This table covers 14 crystals that contain strontium. It shows density, band gap and mean nearest-neighbour distance. These were computed with PBE, using GPAW 26.7.0.

```
crystal            structure  density (g/cm³)  band gap (eV)  mean nearest-neighbour distance (Å)
SrMg3               P6_3/mmc              2.2           0.00                                3.300
NaSrLaWO6              F-43m              5.6           2.53                                2.195
BaSrFeH6               F-43m              4.2           1.15                                1.876
SrSi2                 P4_332              3.4           0.00                                2.693
Sr2CoWS6               Fm-3m              4.9           0.00                                2.532
SrHfRu2Ge2            Pmn2_1              8.7           0.00                                2.612
SrAl2Ga2              I4/mmm              4.3           0.00                                2.775
SrHfAl2O6                R32              6.6           3.63                                1.977
SrCaH4                Pmn2_1              2.7           2.97                                2.359
Rb2SrSnBr6            P2_1/c              3.6           1.73                                3.111
SrSi2                 I4/mmm              2.8           0.00                                2.509
BaNaSrLiH6             F-43m              3.3           1.99                                2.127
SrCaZr2O6               Amm2              4.7           3.54                                2.117
SrTiO3      cubic perovskite              5.0           1.84                                2.135
```

The mean band gap is 2.88 eV for the 4 crystals that contain oxygen, and 0.78 eV for the others. Band gap and mean nearest-neighbour distance tend to move in opposite directions. Where the band gap is larger, the mean nearest-neighbour distance is usually smaller. Compare SrCaH4 with BaSrFeH6. SrCaH4 has the larger band gap: 2.97 eV against 1.15 eV. Its mean nearest-neighbour distance is larger, though: 2.359 Å against 1.876 Å.

Volumes from PBE are usually slightly larger than measured ones, and densities slightly lower.